Here we look at 8 crystals of three elements. Their Fermi velocities were calculated in SIESTA with revPBE, and the table below shows the results. The crystal structures used here had been relaxed beforehand with LDA. The mean atomic mass in the table is not a result of the calculations, since it follows directly from the chemical formula.

```
crystal                mean Fermi velocity (×10⁵ m/s)  mean atomic mass (u)
TiMnCo2 (Heusler)                                 3.1                 55.17
Ru2AsS (Pmm2)                                     3.6                 77.28
Ru2PS (Pmm2)                                      3.3                 66.29
TaAl2Ni (I-4m2)                                   3.2                 73.40
Ru2SbS (Pmm2)                                     3.6                 88.99
Ti2InAg (P4mm)                                    2.6                 79.61
Ru2SN (Pmm2)                                      3.4                 62.05
NiSiAs (half-Heusler)                             6.3                 53.90
```

For this set of crystals, the Fermi velocity neither rises nor falls in any recognisable way with the mean atomic mass. Of all the crystals here, NiSiAs has the highest Fermi velocity (6.3 ×10⁵ m/s), while Ti2InAg has the lowest (2.6 ×10⁵ m/s).